Using GPAW 26.7.0 at the r2SCAN level, we obtain the net spin moment per atom and density of states near the Fermi level of 6 crystals that contain silicon, listed in the table. Before these calculations, we relax the crystal structures with PBE.

```json
[
  {"crystal": "CaMnSi (P4/nmm)", "net moment per atom (μB)": 0.80, "DOS within 0.2 eV of the Fermi level (states/eV per atom)": 0.6},
  {"crystal": "Fe2SiGe (P2_1)", "net moment per atom (μB)": 0.65, "DOS within 0.2 eV of the Fermi level (states/eV per atom)": 0.8},
  {"crystal": "NiMoSi (half-Heusler)", "net moment per atom (μB)": 0.63, "DOS within 0.2 eV of the Fermi level (states/eV per atom)": 0.4},
  {"crystal": "V6AuSi (Pm-3)", "net moment per atom (μB)": 0.41, "DOS within 0.2 eV of the Fermi level (states/eV per atom)": 0.9},
  {"crystal": "TiSi2 (fluorite)", "net moment per atom (μB)": 0.24, "DOS within 0.2 eV of the Fermi level (states/eV per atom)": 0.7},
  {"crystal": "Ti3Co3Si2Ge (P-62m)", "net moment per atom (μB)": 0.15, "DOS within 0.2 eV of the Fermi level (states/eV per atom)": 0.6}
]
```

Among the crystals, V6AuSi reaches the highest density of states near the Fermi level with 0.9 states/eV per atom, while NiMoSi shows the lowest density of states near the Fermi level with 0.4 states/eV per atom. In this table the net spin moment per atom and the density of states near the Fermi level show no clear relation.